**Table of Fermi velocity and density of states near the Fermi level for crystals that contain cobalt**

For 14 crystals that contain cobalt I calculated the Fermi velocity and density of states near the Fermi level with WC, using Elk. The results are in the table below. The crystal structures were relaxed with PBEsol before these calculations. The mean atomic mass is not a calculated result. It follows from the formula.

| crystal | structure | mean Fermi velocity (×10⁵ m/s) | mean atomic mass (u) | DOS within 0.2 eV of the Fermi level (states/eV per atom) |
|---|---|---|---|---|
| CoB | NiAs type | 5.34 | 34.87 | 0.19 |
| CoSi2 | fluorite | 7.56 | 38.37 | 0.34 |
| CoSi | CsCl type | 2.54 | 43.51 | 0.89 |
| CoNiSi | half-Heusler | 2.09 | 48.57 | 1.45 |
| Ti2Co | antifluorite | 2.81 | 51.56 | 0.95 |
| Al2CoRu | P4/mmm | 3.91 | 53.49 | 0.56 |
| AlGaCo2 | P4/mmm | 2.57 | 53.64 | 0.52 |
| MnCo | CsCl type | 3.17 | 56.94 | 0.89 |
| GaCo | CsCl type | 2.76 | 64.33 | 0.60 |
| HfCoSi | half-Heusler | 1.72 | 88.50 | 1.46 |
| NbCoSb | half-Heusler | 2.10 | 91.20 | 1.51 |
| TaAlCoRh | P4mm | 4.26 | 92.44 | 0.63 |
| ZnCoTe2 | R-3m | 4.41 | 94.88 | 0.64 |
| CoPt | CsCl type | 2.33 | 127.01 | 1.70 |

The highest density of states near the Fermi level in the table belongs to CoPt (1.70 states/eV per atom), the lowest to CoB (0.19 states/eV per atom). As a rule, the higher the density of states near the Fermi level, the lower the Fermi velocity, although the trend is not strict. ZnCoTe2 does not fit the trend. Compared with AlGaCo2, its density of states near the Fermi level is higher (0.64 states/eV per atom against 0.52 states/eV per atom), while its Fermi velocity is higher (4.41 ×10⁵ m/s against 2.57 ×10⁵ m/s).